Minimum optical phonon frequency, formation energy, volume per atom and maximum zone-centre phonon frequency without LO shift of crystals that contain barium

Here we compare 10 crystals that contain barium by their minimum optical phonon frequency, formation energy, volume per atom and maximum zone-centre phonon frequency without LO shift. Every value comes from a PBE calculation in GPAW 26.7.0.

```
crystal    structure  min. optical phonon at Γ (cm⁻¹)  formation energy (eV/atom)  volume per atom (Å³)  max. phonon at Γ, no LO shift (cm⁻¹)
BaB6           Pm-3m                            182.5                       -0.42                11.136                                1099.8
Ba2Ta2O7       Fd-3m                            -61.2                       -2.84                15.131                                 767.5
Ba2HfTiO6      Fm-3m                            115.4                       -3.18                13.969                                 757.0
BaScGeH        P-6m2                            -77.4                       -0.55                23.068                                 738.9
Ba2HfPbO6      Fm-3m                            -82.8                       -2.49                15.552                                 726.4
BaCd2TeC        P3m1                             60.5                        0.04                26.466                                 388.7
BaAlGe         P-6m2                             46.1                       -0.47                28.878                                 329.2
BaSi            Cmcm                             73.8                       -0.43                31.855                                 321.5
Ba2ScAsC       P-6m2                             12.4                       -0.07                30.424                                 259.6
BaAg2Se2      I4/mmm                             44.6                       -0.86                25.532                                 154.0
```

Where the maximum zone-centre phonon frequency without LO shift is higher, the volume per atom tends to be smaller. The trend does not hold for BaAlGe and BaAg2Se2. The maximum zone-centre phonon frequency without LO shift of BaAlGe (329.2 cm⁻¹) exceeds that of BaAg2Se2 (154.0 cm⁻¹), while the volume per atom of BaAlGe (28.878 Å³) is larger than the 25.532 Å³ of BaAg2Se2. On average, the volume per atom comes to 14.884 Å³ for the 3 crystals that contain oxygen and to 25.337 Å³ for the rest. In this table, a negative phonon frequency stands for an imaginary one. An imaginary frequency tells us that the structure is not stable in this form.